# Maximum atomic spin moments for a set of crystals that contain lanthanum

Below are 14 crystals that contain lanthanum with their maximum atomic spin moments, as calculated using VASP 6.6.1 with r2SCAN. The crystal structures had been relaxed with PBE+U before these calculations. The mean atomic mass is not a calculated result. It follows directly from the formula.

```
crystal	mean atomic mass (u)	max. spin moment of an atom (μB)
LaMnWO6 (Cc)	52.63	3.7
La4Co2NiO10 (I4/mmm)	52.48	1.4
La4Mn2NiO10 (I4/mmm)	52.01	3.8
La2VO5 (I4/m)	51.09	0.0
LaCoO3 (P-1)	49.17	2.9
La2CrNiO6 (R-3)	48.45	1.9
LaMnO3 (Pnma)	48.37	3.8
La2CrFeO6 (P2_1/c)	48.17	4.1
La3HfFe5O14 (P321)	47.76	4.0
BaLa3Cr4O12 (Pm)	47.70	2.7
La2Mn2SnO9 (C2/m)	46.46	3.0
LaCrTeO6 (P-31c)	46.06	2.9
LaVTeO6 (Cc)	45.94	1.8
LaVSO6 (C2/c)	35.32	1.8
```

There is no evident trend linking maximum atomic spin moment to mean atomic mass in the data below. With a mean atomic mass of 48.45 u for La2CrNiO6 and 47.76 u for La3HfFe5O14, the two are close in mean atomic mass. Their maximum atomic spin moments, 1.9 μB and 4.0 μB, are not.